Listed below are the band gap and lattice parameter a of 11 crystals of space group P-4 that contain sulfur. The numbers come from calculations with PBEsol as the method and VASP 6.6.1 as the code. With PBEsol, calculated band gaps tend to come out smaller than the measured values.

\begin{tabular}{lrr}
\hline
crystal & band gap (eV) & a (Å) \\
\hline
Na3LiGa4S8 & 2.721 & 6.17 \\
Na6AsPS8 & 1.606 & 6.93 \\
CuBSeS & 1.498 & 5.10 \\
AlCuSeS & 1.376 & 5.41 \\
Ti3SnS8 & 1.335 & 5.46 \\
ZnHgSiSe2S2 & 1.099 & 5.30 \\
AlGaAg2Se2S2 & 1.046 & 5.78 \\
GaAgSeS & 0.628 & 5.78 \\
GaCuSeS & 0.516 & 5.43 \\
TlCuSeS & 0.000 & 5.71 \\
InCuSeS & 0.000 & 5.62 \\
\hline
\end{tabular}

No crystal here exceeds Na6AsPS8 in lattice parameter a, which reaches 6.93 Å, and none falls below CuBSeS, which comes to 5.10 Å. Between the lattice parameter a and the band gap, no consistent trend can be seen here.

The lattice parameter a increases step by step in the series AlCuSeS 5.41 Å, GaCuSeS 5.43 Å, InCuSeS 5.62 Å, TlCuSeS 5.71 Å, in which one element descends through its group. For the 8 crystals that contain selenium, the lattice parameter a averages 5.52 Å. The others average 6.19 Å.